For 9 crystals that contain gallium, the band gaps were calculated with PBE0 in VASP 6.6.1, and the results are collected in the table. Unlike the other columns, the mean atomic mass is not calculated but taken from the formula of each crystal.

```
crystal     structure  band gap (eV)  mean atomic mass (u)
Al2GaP3          P3m1           2.93                 36.10
GaN       zinc blende           3.74                 41.87
GaN          wurtzite           3.93                 41.87
GaS          P6_3/mmc           2.99                 50.89
GaAl3As4         Amm2           2.67                 56.29
Ga3AsP2          Imm2           2.85                 57.67
Ga3BAs4          Pmm2           1.89                 64.96
Ga3BAs4          Amm2           1.63                 64.96
GaSe         P6_3/mmc           2.41                 74.35
```

The mean atomic mass and the band gap broadly move in opposite directions: where the mean atomic mass is higher, the band gap is mostly smaller. One counterexample is GaN (zinc blende), whose mean atomic mass of 41.87 u is higher than that of Al2GaP3 (36.10 u), although its band gap, 3.74 eV, is larger than the 2.93 eV of Al2GaP3. Grouping the table shows a mean band gap of 2.26 eV among the 4 crystals that contain arsenic and of 3.20 eV among the remainder.